Summary: band gap and electron affinity of single layers that contain sulfur

For 7 single layers that contain sulfur I computed the band gap and electron affinity with PBEsol in ABINIT 10.8.3. The table gives the results.

```
crystal	band gap (eV)	electron affinity (eV)
Hf2TiS6	0.492	5.597
HfSnS4	0.253	6.269
VReS4	1.313	4.404
ZrS2	0.892	5.959
GeSnS4	0.932	5.540
ZrHf4TiS12	0.716	5.498
ZrHf2S6	1.052	5.273
```

In general, where the electron affinity is larger, the band gap tends to be smaller. ZrS2 and Hf2TiS6 go against this. ZrS2 has the larger electron affinity of the two (5.959 eV against 5.597 eV), but its band gap of 0.892 eV is larger than the 0.492 eV of Hf2TiS6.

At the top of the range in electron affinity is HfSnS4 with 6.269 eV, at the bottom VReS4 with 4.404 eV. With an electron affinity of 5.597 eV for Hf2TiS6 and 5.540 eV for GeSnS4, the two are close, yet the band gap differs clearly: 0.492 eV against 0.932 eV.